**Crystals of three elements: longitudinal speed of sound, Young's modulus and mean nearest-neighbour distance**

I ran PET-OMAD-S calculations in UPET for 13 crystals of three elements, and the table collects their longitudinal speed of sound, Young's modulus and mean nearest-neighbour distance.

```
crystal   structure  longitudinal speed of sound (km/s)  Young's modulus (GPa)  mean nearest-neighbour distance (Å)
Hg5Te4Se     I4/mmm                                 2.7                     45                               2.8985
K2AuP          Cmcm                                 2.8                     27                               2.8313
Sc3PbSe4      Pm-3m                                 4.3                     81                               2.8027
Ag2BrCl      P4/mmm                                 3.2                     25                               2.7741
SrMg2As2      P-3m1                                 4.9                     85                               2.7687
Ti4Fe3Re      Im-3m                                 6.0                    225                               2.5707
VWGe2          Pmm2                                 5.1                    193                               2.5415
MgZnSe2        P3m1                                 4.3                     48                               2.4738
Al2AsP        P2_13                                 6.2                    103                               2.3738
ZrSO          P2_13                                 6.4                    138                               2.2401
ZrTiN2         R-3m                                 8.0                    342                               2.1665
MgPdF6          R-3                                 4.2                     68                               1.9266
Si7SnC8         R3m                                10.2                    365                               1.8983
```

On the whole, Young's modulus rises with longitudinal speed of sound in this table, with some exceptions. One case against the trend: for Ag2BrCl the longitudinal speed of sound is 3.2 km/s and the Young's modulus is 25 GPa, for Hg5Te4Se the longitudinal speed of sound is 2.7 km/s and the Young's modulus is 45 GPa. The higher longitudinal speed of sound here comes with the lower Young's modulus. I also found Al2AsP and VWGe2 going against it. With 6.2 km/s against 5.1 km/s, Al2AsP has a higher longitudinal speed of sound than VWGe2, while its Young's modulus of 103 GPa is lower than that of VWGe2, which is 193 GPa. The 3 crystals that contain selenium have a mean Young's modulus of 58 GPa. The others average 157 GPa. Young's modulus ranges from 25 GPa for Ag2BrCl up to 365 GPa for Si7SnC8.